**Crystals of space group Pna2_1 that contain nitrogen: calculated lattice parameter a, density, lattice parameter b and band gap**

The table lists the lattice parameter a, density, lattice parameter b and band gap of 9 crystals of space group Pna2_1 that contain nitrogen, calculated with PBEsol in the unnamed code. Calculations with PBEsol usually underestimate band gaps relative to measurement.

| crystal | a (Å) | density (g/cm³) | b (Å) | band gap (eV) |
|---|---|---|---|---|
| ZnSiN2 | 5.237 | 4.9 | 6.235 | 3.4 |
| MgSiN2 | 5.276 | 3.1 | 6.472 | 4.0 |
| InAlN2 | 5.714 | 5.5 | 6.635 | 1.6 |
| MgGeN2 | 5.502 | 4.4 | 6.625 | 2.7 |
| MnSiN2 | 5.161 | 4.4 | 6.333 | 1.3 |
| CdGeN2 | 5.614 | 6.8 | 6.850 | 1.1 |
| CdSiN2 | 5.382 | 5.9 | 6.672 | 1.7 |
| BeSiN2 | 4.973 | 3.2 | 5.740 | 5.0 |
| ScAlN2 | 5.803 | 3.5 | 6.848 | 2.5 |

The largest lattice parameter a in the set belongs to ScAlN2, at 5.803 Å, while BeSiN2 has the smallest lattice parameter a, at 4.973 Å. The lattice parameter b mostly increases together with the lattice parameter a. ZnSiN2 departs from this trend. Its lattice parameter a is larger than that of MnSiN2 (5.237 Å against 5.161 Å), yet its lattice parameter b is smaller (6.235 Å against 6.333 Å). Crystals that contain silicon, 5 in number, have a mean lattice parameter a of 5.206 Å, whereas the others have one of 5.658 Å.